Listed below are the degree of spin polarisation near the Fermi level and net spin moment per atom of 13 crystals of space group I4/mcm, as calculated with PBEsol in VASP 6.6.1.

| crystal | degree of spin polarisation (%) | net moment per atom (μB) |
|---|---|---|
| RuPbO3 | 34 | 0.25 |
| Co2Cu | 70 | 1.10 |
| Co2Ru | 16 | 1.02 |
| CaRuO3 | 27 | 0.07 |
| KFeF3 | 100 | 0.80 |
| Co2Rh | 36 | 1.34 |
| Co2Pd | 77 | 1.35 |
| Co2Ag | 67 | 1.15 |
| FeBi2 | 61 | 0.77 |
| VCdO3 | 8 | 0.03 |
| Co2B | 50 | 0.60 |
| CuRh2 | 5 | 0.47 |
| Co2Ni | 74 | 1.38 |

In most cases, the net spin moment per atom is larger where the degree of spin polarisation near the Fermi level is higher. One deviation is seen for KFeF3 compared with Co2Rh: the degree of spin polarisation near the Fermi level is higher for KFeF3 (100 %) than for Co2Rh (36 %), whereas the net spin moment per atom of KFeF3 (0.80 μB) is smaller than that of Co2Rh (1.34 μB). The degree of spin polarisation near the Fermi level is highest for KFeF3 (100 %) and lowest for CuRh2 (5 %).